The data set covers 11 crystals of space group Pbam that contain oxygen. For each of them the lattice parameter b, volume per atom and minimum direct gap were calculated in the unnamed plane-wave code with r2SCAN, and the results are listed in the table.

```
crystal    b (Å)  volume per atom (Å³)  minimum direct gap (eV)
Nb2O5     12.370                 17.19                      3.1
Ta2O5     12.119                 17.29                      3.6
HfCd2O4   10.197                 12.93                      2.0
Pb3O4      9.947                 17.04                      1.9
Cd2SnO4    9.934                 12.68                      1.2
Mg2SnO4    9.828                 11.09                      3.7
Ca2SnO4    9.713                 13.02                      3.5
Cd2SiO4    9.553                 10.77                      1.7
Ca2PtO4    9.491                 12.54                      1.8
Zn2SiO4    9.319                  9.09                      3.1
Al4Bi2O9   8.127                 11.94                      3.3
```

The volumes per atom and lattice parameters b in the table broadly rise together, so that a crystal with a larger volume per atom usually also has a larger lattice parameter b. One departure from this trend is Ca2SnO4: its volume per atom of 13.02 Å³ is larger than that of Cd2SnO4 (12.68 Å³), yet its lattice parameter b, 9.713 Å, is smaller than the 9.934 Å of Cd2SnO4. The lattice parameter b ranges from 8.127 Å for Al4Bi2O9 up to 12.370 Å for Nb2O5.